**Calculated volume per atom, density of states near the Fermi level and c-axis product of resistivity and mean free path of crystals of three elements**

Calculated values of volume per atom, density of states near the Fermi level and c-axis product of resistivity and mean free path for 14 crystals of three elements are collected in the table. The calculations used r2SCAN in the unnamed code.

```
crystal   structure  volume per atom (Å³)  DOS within 0.2 eV of the Fermi level (states/eV per atom)  c-axis product of resistivity and mean free path (×10⁻¹⁶ Ω m²)
TaAlC2         R-3m                  10.4                                                        0.1                                                            20.5
LiCu2P2      I4/mmm                  14.1                                                        0.2                                                            16.5
Ti2GaC         R-3m                  13.6                                                        0.3                                                            40.2
Pd4SiGe      P4/mmm                  15.9                                                        0.3                                                             6.9
MgGa3Pt        I4mm                  17.7                                                        0.3                                                            21.1
Ru3WSi2      P4/mmm                  13.1                                                        0.3                                                            26.8
CuAuSn         R-3m                  19.1                                                        0.3                                                            12.4
HfWC2         P-3m1                  11.8                                                        0.4                                                            14.0
InCuSn2      P4/mmm                  22.7                                                        0.4                                                             8.9
TaVSi          P3m1                  15.8                                                        0.5                                                            17.8
Ti2AlCu        P3m1                  15.4                                                        0.5                                                            50.3
Sc3AlCu2     P4/mmm                  17.8                                                        0.6                                                            18.1
Nb2AlN         R-3m                  14.1                                                        0.6                                                            33.3
AlGaRu2      P4/mmm                  13.4                                                        0.8                                                             6.1
```

Here, knowing the volume per atom of a crystal says little about its c-axis product of resistivity and mean free path. With a volume per atom of 13.6 Å³ and 13.4 Å³, Ti2GaC and AlGaRu2 are close, but their c-axis product of resistivity and mean free path differs clearly, 40.2 ×10⁻¹⁶ Ω m² against 6.1 ×10⁻¹⁶ Ω m². Of the crystals in the table, Ti2AlCu has the largest c-axis product of resistivity and mean free path, 50.3 ×10⁻¹⁶ Ω m², and AlGaRu2 the smallest c-axis product of resistivity and mean free path, 6.1 ×10⁻¹⁶ Ω m².